We calculated the effective hole mass and density of 6 crystals that contain fluorine with PBEsol+D3(BJ), using GPAW. The results are collected in the table. The mean atomic mass column needs no calculation, since it follows from the formula alone.

| crystal | hole mass (mₑ) | mean atomic mass (u) | density (g/cm³) |
|---|---|---|---|
| CdF2 (fluorite) | 2.8 | 50 | 6.53 |
| InHF2 (P4/mmm) | 0.6 | 38 | 3.97 |
| ClF3 (Cmc2_1) | 3.6 | 23 | 2.55 |
| NaF (rock salt) | 2.3 | 21 | 2.93 |
| SrF2 (fluorite) | 2.1 | 42 | 4.45 |
| HgF2 (fluorite) | 2.3 | 80 | 9.43 |

No crystal in the table exceeds the density of HgF2, which is 9.43 g/cm³, and none falls below that of ClF3, which is 2.55 g/cm³. If one sorts the crystals by density, the mean atomic mass mostly increases along with it: a higher density tends to come with a higher mean atomic mass.

One exception is NaF. Its density is higher than that of ClF3 (2.93 g/cm³ against 2.55 g/cm³), and still its mean atomic mass, at 21 u, is lower than that of ClF3, at 23 u. ClF3 is less dense than NaF even though its atoms are heavier. The reason is that they take up more room, with a volume per atom of 15.1 Å³ against 11.9 Å³, and density is the mean atomic mass divided by the volume per atom.